## Density of states near the Fermi level and work function of films that contain aluminium

The table lists density of states near the Fermi level and work function for 12 films that contain aluminium. All values were calculated with LDA in GPAW. The crystal structures were relaxed beforehand with r2SCAN, a different method.

```
crystal	crystal structure	film	DOS within 0.2 eV of the Fermi level (states/eV per atom)	work function (eV)
AlP(10-10)	NiAs type	18.6 Å	0.22	5.764
TiAl3(111)	Cu3Au type	9.1 Å	0.42	4.553
Al2RhIr(110)	P4/mmm	8.4 Å	0.43	5.232
AlCu(11-20)	WC type	4.1 Å	0.44	4.611
AlInAs2(10-10)	P-3m1	10.0 Å	0.48	5.167
Al2Pd(311)	antifluorite	8.9 Å	0.49	4.535
AlRe2B2(110)	Cmmm	11.7 Å	0.50	5.126
Al2Cu(111)	antifluorite	9.9 Å	0.50	4.336
MgAl2Cu(001)	Cmcm	3.5 Å	0.79	4.201
AlRu(110)	CsCl type	12.6 Å	0.92	5.002
TiAl(100)	P4/nmm	5.6 Å	1.00	3.818
Ti2AlCu(110)	Pmmm	6.9 Å	1.18	4.500
```

AlP(10-10) has the largest work function in the table, 5.764 eV. The smallest work function belongs to TiAl(100), with 3.818 eV. Sorted by density of states near the Fermi level, the crystals show a mostly falling work function. A crystal with a higher density of states near the Fermi level usually has a smaller work function. Compare AlInAs2(10-10) and TiAl3(111). For AlInAs2(10-10), the density of states near the Fermi level is 0.48 states/eV per atom, for TiAl3(111) it is 0.42 states/eV per atom. So the density of states near the Fermi level of AlInAs2(10-10) is higher. But the work function of AlInAs2(10-10), 5.167 eV, is larger than that of TiAl3(111), 4.553 eV. 3 crystals contain titanium. Their mean work function is 4.290 eV. For the others it is 4.886 eV.